The table below lists the net spin moment per atom and volume per atom of 21 crystals that contain gadolinium, calculated with PBE+U in VASP 6.6.1. The mean atomic mass is not a calculated result. It follows directly from the formula.

```
crystal,mean atomic mass (u),net moment per atom (μB),volume per atom (Å³)
LaGdB12 (P4/mmm),30.4,0.000,10.08
GdIn3Cu3 (Pmmn),98.9,0.000,19.86
BaGd2Se4 (Pnma),109.7,0.000,30.12
Gd3BrO4 (Cmcm),77.0,0.000,18.58
Gd2Ni3Si5 (Ibam),63.1,0.000,15.31
K2GdNb5O15 (Cmmm),40.9,0.304,14.10
Gd3Mg8Zn6Cu (P-62m),62.3,0.411,20.50
Gd3Mn4Co7B4 (Cmmm),63.7,0.439,12.49
GdCu8As2P3 (Pmmn),64.9,0.503,15.23
GdMn4Fe2Sn6 (Cmm2),92.4,0.507,17.96
Rb3GdB2O6 (Pnnm),44.3,0.583,16.52
GdAu3Pb6 (Cmcm),199.1,0.769,28.67
Gd2Co5Si8 (P-3m1),55.6,0.826,14.22
GdAu3PtB (P6/mmm),159.0,1.241,17.97
Gd2Ni5B4 (C2/m),59.2,1.298,12.13
Gd2MgIrO6 (P2_1/c),62.7,1.301,12.04
GdOs2C2 (Fddd),112.3,1.459,14.13
Gd3In2Pd6Sn3 (Pmmn),121.1,1.573,21.22
Eu2GdRh7B2 (P6_3/mmc),100.3,1.764,16.39
Gd3MnB7 (Cmcm),54.8,1.922,11.82
Gd6GaNi2 (Immm),125.6,4.971,25.57
```

Start with the extremes: the volume per atom is largest for BaGd2Se4, at 30.12 Å³, and smallest for LaGdB12, at 10.08 Å³. As a rule, the higher the mean atomic mass, the larger the volume per atom, though not without exceptions. Not every pair follows this. For GdOs2C2 and Gd3Mg8Zn6Cu the mean atomic mass is 112.3 u and 62.3 u, and the volume per atom is 14.13 Å³ and 20.50 Å³, so GdOs2C2 has the higher mean atomic mass but the smaller volume per atom. Gd3Mn4Co7B4 is another exception: its mean atomic mass is higher than that of Rb3GdB2O6 (63.7 u against 44.3 u), yet its volume per atom is smaller (12.49 Å³ against 16.52 Å³). The 7 crystals that contain boron have a mean volume per atom of 13.91 Å³, the others one of 19.11 Å³.